**Calculated minimum direct gaps of crystals that contain silver**

This entry collects the minimum direct gaps of 13 crystals that contain silver. The values are results of TASK calculations performed with VASP. All structures used here were first relaxed with r2SCAN. The column of mean atomic mass is derived from the chemical formulae rather than from the calculations.

<table>
<tr><th>crystal</th><th>structure</th><th>minimum direct gap (eV)</th><th>mean atomic mass (u)</th></tr>
<tr><td>Ag3AsS4</td><td>I-42m</td><td>1.3</td><td>66</td></tr>
<tr><td>ZnAgF3</td><td>cubic perovskite</td><td>4.1</td><td>46</td></tr>
<tr><td>TaNbAg2O6</td><td>R3</td><td>2.6</td><td>59</td></tr>
<tr><td>Ag4SiGeS6</td><td>P1</td><td>1.9</td><td>60</td></tr>
<tr><td>Ag2HgSnTe2S2</td><td>Fmm2</td><td>0.3</td><td>107</td></tr>
<tr><td>ZnAg2SnS4</td><td>Ama2</td><td>1.1</td><td>66</td></tr>
<tr><td>AlAgO2</td><td>R-3m</td><td>3.9</td><td>42</td></tr>
<tr><td>GaInAg2O4</td><td>P-3m1</td><td>2.3</td><td>58</td></tr>
<tr><td>AlAgS2</td><td>I-42d</td><td>3.6</td><td>50</td></tr>
<tr><td>AgC2N3</td><td>Cmcm</td><td>4.3</td><td>29</td></tr>
<tr><td>Mg2AlAgTe4</td><td>I-42m</td><td>3.3</td><td>87</td></tr>
<tr><td>Ag2HgSnS4</td><td>Ama2</td><td>0.4</td><td>83</td></tr>
<tr><td>AlGaAg2O4</td><td>P-3m1</td><td>3.3</td><td>47</td></tr>
</table>

The values of minimum direct gap lie between 0.3 eV, found for Ag2HgSnTe2S2, and 4.3 eV, found for AgC2N3. As a rule, the mean atomic mass and the minimum direct gap move in opposite directions in this table, although individual crystals may depart from this. The tendency does not hold for Mg2AlAgTe4 and Ag4SiGeS6. With a mean atomic mass of 87 u, Mg2AlAgTe4 lies above Ag4SiGeS6 at 60 u, yet the minimum direct gap of Mg2AlAgTe4 is larger, with 3.3 eV against 1.9 eV. Some of these crystals exist only on paper, and calculations of this type do not indicate whether all of them can be produced.